# Computed maximum gap near the Fermi level and outward shift of the neighbours of selected point defects in crystals that contain oxygen

For 7 point defects in crystals that contain oxygen, the maximum gap near the Fermi level and outward shift of the neighbours were calculated with PBEsol using VASP 6.6.1. The results are given in the table.

| crystal | crystal structure | defect | max. gap near the Fermi level (eV) | mean outward shift of neighbours (Å) |
|---|---|---|---|---|
| Sc2GaInO6 | R3 | Ga-on-In antisite, cell of 40 atoms | 3.220 | -0.120 |
| TaSbO5 | Pm | Sb-on-Ta antisite, cell of 28 atoms | 0.974 | 0.004 |
| CoAgO2 | R-3m | Ag vacancy, cell of 27 atoms | 0.256 | 0.045 |
| Sr2Zr7O16 | R-3 | O vacancy (site 1 of 4), cell of 24 atoms | 3.106 | 0.045 |
| TaNbO5 | P2/m | O vacancy (site 1 of 6), cell of 27 atoms | 2.390 | 0.074 |
| SiGeN2O | Cm | Ge vacancy, −2.25% biaxial strain in the (100) plane, cell of 29 atoms | 2.549 | 0.090 |
| HfTiO4 | I-4m2 | Hf vacancy, cell of 29 atoms | 2.148 | 0.163 |

No clear relation between the maximum gap near the Fermi level and the outward shift of the neighbours is apparent in this table. The Ga-on-In antisite in Sc2GaInO6 has the largest maximum gap near the Fermi level of all entries, 3.220 eV, while the Ag vacancy in CoAgO2 has the smallest maximum gap near the Fermi level, 0.256 eV.